### Calculated band gap, mean nearest-neighbour distance and density of crystals of three elements

CP2K was used with PBE+D3(BJ) to calculate the band gap, mean nearest-neighbour distance and density of 16 crystals of three elements. The table gives the results. The mean atomic mass was worked out from the formula. The calculations did not produce it.

```
crystal,band gap (eV),mean nearest-neighbour distance (Å),mean atomic mass (u),density (g/cm³)
LiBiO3 (R-3c),0.470,1.95,53,7.128
BiSb3Te6 (Pm),0.000,3.05,134,6.867
HgCdSe2 (P-4m2),0.000,2.66,118,6.698
GeSnO4 (I4_1md),0.561,1.94,43,6.320
SrZn2N2 (P-3m1),0.553,2.23,49,6.077
Sn4AsP3 (Pm-3m),0.000,2.81,80,6.044
Al5Cu4Ag (C2/m),0.000,2.48,50,5.749
Ga6PN5 (P3m1),0.000,2.00,43,5.576
NaBiS2 (R-3m),1.452,2.85,74,5.216
AlIn3As4 (R3m),0.000,2.57,84,5.119
Cd2SeS (Pmn2_1),0.734,2.58,84,5.118
MgZnO2 (Pmma),1.406,2.01,30,4.392
K2Sn2O3 (R-3m),1.071,2.34,52,3.994
Al3SbP2 (Imm2),0.708,2.41,44,3.197
Al2AsP (Cm),1.464,2.39,40,3.088
NaPO2 (Imm2),1.989,1.77,21,2.306
```

In mean nearest-neighbour distance, BiSb3Te6 leads the table with 3.05 Å. NaPO2 comes last with 1.77 Å. In most pairs of crystals, the one with the larger mean nearest-neighbour distance also has the higher mean atomic mass. Check Al2AsP and LiBiO3 for yourself. Al2AsP has the larger mean nearest-neighbour distance (2.39 Å, against 1.95 Å for LiBiO3), yet its mean atomic mass (40 u) is lower than that of LiBiO3 (53 u).